**Computed minimum optical phonon frequency, volume per atom and density of crystals that contain germanium**

The following table covers 7 crystals that contain germanium and gives their minimum optical phonon frequency, volume per atom and density as calculated with GFN1-xTB in tblite 0.8.0.

| crystal | structure | min. optical phonon at Γ (cm⁻¹) | volume per atom (Å³) | density (g/cm³) |
|---|---|---|---|---|
| GeC11 | P-6m2 | −934 | 10.575 | 2.679 |
| Si3Ge | P3m1 | 77 | 22.560 | 2.887 |
| Si3Ge | P2/m | 68 | 22.564 | 2.886 |
| SiGe | wurtzite | 62 | 23.157 | 3.611 |
| Si3Ge4Sn | I-42m | 59 | 24.023 | 4.264 |
| Si3GeSn2 | I-4m2 | 28 | 25.744 | 4.239 |
| SiGe2Sn3 | P3m1 | 28 | 28.017 | 5.230 |

- In general, where the volume per atom is larger, the density is higher too.
- One exception is Si3Ge (P2/m) compared with Si3Ge (P3m1). Its volume per atom is larger (22.564 Å³ against 22.560 Å³), while its density is lower (2.886 g/cm³ against 2.887 g/cm³).
- Density is the ratio of mean atomic mass to volume per atom. In units of u and Å³, this ratio times 1.6605 gives the density in g/cm³.
- The mean density is 4.578 g/cm³ over the 3 crystals that contain tin and 3.016 g/cm³ over the others.
- SiGe2Sn3 tops the table in density with 5.230 g/cm³. GeC11 sits at the bottom with 2.679 g/cm³.

Read negative entries in this phonon table as imaginary frequencies. Where one appears, the structure does not hold as a stable form.